# Density of states near the Fermi level and surface energy of films with (10-10) faces

For 13 films with (10-10) faces, the density of states near the Fermi level and surface energy were computed at the PBEsol level in VASP and are listed here.

| crystal | crystal structure | film | DOS within 0.2 eV of the Fermi level (states/eV per atom) | surface energy (J/m²) |
|---|---|---|---|---|
| NiRu(10-10) | R-3m | 4.5 Å | 1.94 | 2.9 |
| ZnAu(10-10) | NiAs type | 3.4 Å | 0.37 | 0.7 |
| Nb2C(10-10) | CdI2 type | 8.1 Å | 0.88 | 3.4 |
| CoNi2Si6(10-10) | P-3m1 | 13.1 Å | 0.28 | 1.8 |
| Mg(10-10) | hcp | 16.5 Å | 0.49 | 0.7 |
| Al3CoNi2(10-10) | P-3m1 | 10.5 Å | 0.65 | 2.3 |
| Ti2Ga(10-10) | P6_3/mmc | 7.8 Å | 1.62 | 2.3 |
| AuPd(10-10) | R-3m | 5.7 Å | 0.99 | 1.6 |
| ZrNbC2(10-10) | R-3m | 3.7 Å | 0.32 | 3.0 |
| ZnCoTe2(10-10) | P-3m1 | 3.6 Å | 1.17 | 0.6 |
| WN(10-10) | NiAs type | 7.3 Å | 0.44 | 1.4 |
| AlNi(10-10) | R-3m | 3.9 Å | 0.70 | 1.8 |
| NbCu(10-10) | NiAs type | 13.8 Å | 0.70 | 1.2 |

In this table, the density of states near the Fermi level and the surface energy showed no clear relation to each other. The highest surface energy in the table was found for Nb2C(10-10), at 3.4 J/m². The lowest surface energy was that of ZnCoTe2(10-10), at 0.6 J/m².